The unnamed code was used to calculate transverse speed of sound and formation energy at the PBEsol level for 10 crystals that contain carbon, and the table reports the values obtained.

| crystal | structure | transverse speed of sound (km/s) | formation energy (eV/atom) |
|---|---|---|---|
| TiV3Al2C2 | P3m1 | 5.30 | −0.63 |
| HfSiC2 | P6_3mc | 2.77 | −0.05 |
| GePb2C | P3m1 | 1.45 | 1.04 |
| RuC2 | Pmmn | 3.41 | 0.51 |
| TiVC2 | P4/mmm | 6.29 | −0.72 |
| Ta2Al3C4 | P6_3/mmc | 4.35 | −0.30 |
| Zr4CN3 | Pm-3m | 4.80 | −1.71 |
| V2AlC | R3m | 5.27 | −0.57 |
| Hf2V2CN3 | C2/m | 3.90 | −1.27 |
| MoSiC2 | R3m | 4.30 | 0.28 |

In general, where the transverse speed of sound is higher, the formation energy is lower. Compare V2AlC (transverse speed of sound 5.27 km/s, formation energy −0.57 eV/atom) with Hf2V2CN3 (transverse speed of sound 3.90 km/s, formation energy −1.27 eV/atom). Here the crystal with the higher transverse speed of sound has the higher formation energy. TiV3Al2C2 and Zr4CN3 also run counter to the tendency. Of the two, TiV3Al2C2 has the higher transverse speed of sound (5.30 km/s versus 4.80 km/s), while its formation energy is higher (−0.63 eV/atom versus −1.71 eV/atom).